I ran PBEsol calculations in GPAW for 12 crystals of space group I-4m2. The table gives the resulting degree of spin polarisation near the Fermi level, density and net spin moment per atom for each of them.

```
crystal    degree of spin polarisation (%)  density (g/cm³)  net moment per atom (μB)
SrMnNiAs2                            37.37              6.3                      0.58
SrVNiAs2                             62.42              6.1                      0.20
Zn2CuO3                              51.82              5.8                      0.15
LaCoCuSi2                            23.18              6.5                      0.13
AlCoNiRu                             28.97              8.5                      0.60
CoNi2Pd                              74.15             10.1                      0.85
BaNbMnBi2                            39.74              8.6                      0.39
CoNi2Cu                              68.00              9.3                      0.70
AlCoNiRh                             46.96              8.6                      0.53
BaNbMnP2                             25.11              5.7                      0.35
TiVO4                                88.81              4.1                      0.16
LaCoPtSi2                            16.00              8.8                      0.21
```

As a rule, where the net spin moment per atom is larger, the density is higher too. Among the exceptions I count SrMnNiAs2 and LaCoPtSi2. Here the crystal with the larger net spin moment per atom, SrMnNiAs2 (0.58 μB against 0.21 μB), has the lower density (6.3 g/cm³ against 8.8 g/cm³). I split the table into the 6 crystals that contain cobalt and the remaining ones. Their mean densities are 8.6 g/cm³ and 6.1 g/cm³. Of all entries, CoNi2Pd has the highest density, at 10.1 g/cm³, and TiVO4 the lowest, at 4.1 g/cm³.